### Table of density of states near the Fermi level, volume per atom and density for crystals that contain platinum

Listed here are 10 crystals that contain platinum together with their density of states near the Fermi level, volume per atom and density, which were obtained from PBE calculations in VASP 6.6.1. The column of mean atomic masses is derived from the formulas rather than computed.

| crystal | structure | mean atomic mass (u) | DOS within 0.2 eV of the Fermi level (states/eV per atom) | volume per atom (Å³) | density (g/cm³) |
|---|---|---|---|---|---|
| Ni2Cu4Pt | R3m | 80.95 | 0.67 | 12.4 | 10.9 |
| Li2Zn4NiPt | R-3m | 66.15 | 0.34 | 13.5 | 8.1 |
| Fe3CoPt4 | C2/m | 125.85 | 0.64 | 13.9 | 15.0 |
| Al4NiPtIr2 | Pm | 93.27 | 0.39 | 14.0 | 11.1 |
| PtIr3 | P2/m | 192.94 | 1.30 | 15.2 | 21.1 |
| AuPt7 | Fm-3m | 195.32 | 1.51 | 15.9 | 20.5 |
| NaAlPt3 | P6/mmm | 127.04 | 0.35 | 17.5 | 12.0 |
| Li2Cd4AuPt | R3m | 106.95 | 0.29 | 18.4 | 9.7 |
| ErPtBi | half-Heusler | 190.44 | 1.88 | 26.0 | 12.2 |
| HgPtPb4 | I422 | 204.08 | 0.41 | 27.2 | 12.5 |

In most cases, a higher mean atomic mass goes together with a larger volume per atom. An exception is PtIr3: its mean atomic mass (192.94 u) is higher than that of Li2Cd4AuPt (106.95 u), yet its volume per atom, 15.2 Å³, is smaller than that of Li2Cd4AuPt (18.4 Å³). Likewise, AuPt7 shows the higher mean atomic mass when compared with ErPtBi (195.32 u and 190.44 u, respectively), but its volume per atom is smaller (15.9 Å³ against 26.0 Å³). At the upper end of the range of volume per atom lies HgPtPb4 with 27.2 Å³, and at the lower end Ni2Cu4Pt with 12.4 Å³.